Using r2SCAN+rVV10 in VASP 6.6.1, we calculated the formation energy and mean nearest-neighbour distance of 13 crystals of space group Pm, which the table below summarizes. The mean atomic mass follows from the formula alone and does not depend on the calculations.

```
crystal	mean atomic mass (u)	formation energy (eV/atom)	mean nearest-neighbour distance (Å)
Bi3SbTe4Se2	141.7	-0.310	3.014
PdReTe2Se2	117.6	-0.105	2.552
WMo3Te5Se3	112.2	-0.408	2.614
Pt3WSi4	110.2	-0.513	2.449
ReMo3Te4Se4	108.4	-0.370	2.592
WSeS	98.3	-0.785	2.449
LuTaSe2S2	96.3	-1.455	2.524
Ge3PbSe4	92.6	-0.304	2.585
Sn4TeSe3S4	80.6	-0.451	2.636
Ge5Sn3Se4S4	72.7	-0.349	2.502
Ge4TeSeS2	70.2	-0.190	2.501
ReMoS4	68.4	-0.736	2.385
Si5Ge11	58.7	0.021	2.401
```

- In this table, the formation energy and the mean nearest-neighbour distance vary largely independently of each other.
- Of the crystals in the table, Si5Ge11 has the highest formation energy (0.021 eV/atom) and LuTaSe2S2 the lowest formation energy (-1.455 eV/atom).
- The 6 crystals that contain sulfur have a mean formation energy of -0.661 eV/atom, compared with -0.284 eV/atom for the others.